A table of crystals of space group C2/m that contain nitrogen with their band gap and density

The table covers 13 crystals of space group C2/m that contain nitrogen. Its columns give the band gap and density, computed with r2SCAN+rVV10 in the unnamed plane-wave code.

| crystal | band gap (eV) | density (g/cm³) |
|---|---|---|
| YSc5N6 | 0.34 | 4.640 |
| Sc4BN5 | 0.51 | 4.167 |
| ZrTi5N6 | 0.00 | 5.792 |
| Zr8C3N5 | 0.00 | 7.011 |
| Sc6BN7 | 0.48 | 4.213 |
| AlIn6N7 | 0.81 | 8.075 |
| H4C9N2O | 1.67 | 1.712 |
| Sc6GaN7 | 0.64 | 4.694 |
| Y6AlN7 | 0.73 | 5.659 |
| AlB3N4 | 3.05 | 2.684 |
| Sc4AlN5 | 0.58 | 4.281 |
| Sc4GaN5 | 0.79 | 4.846 |
| ScAl3Ga2N6 | 3.41 | 5.298 |

The band gap says little about the density here. The two do not follow each other in any clear way. Take the averages. The 3 crystals that contain boron come to 3.688 g/cm³ in density, and the rest to 5.201 g/cm³.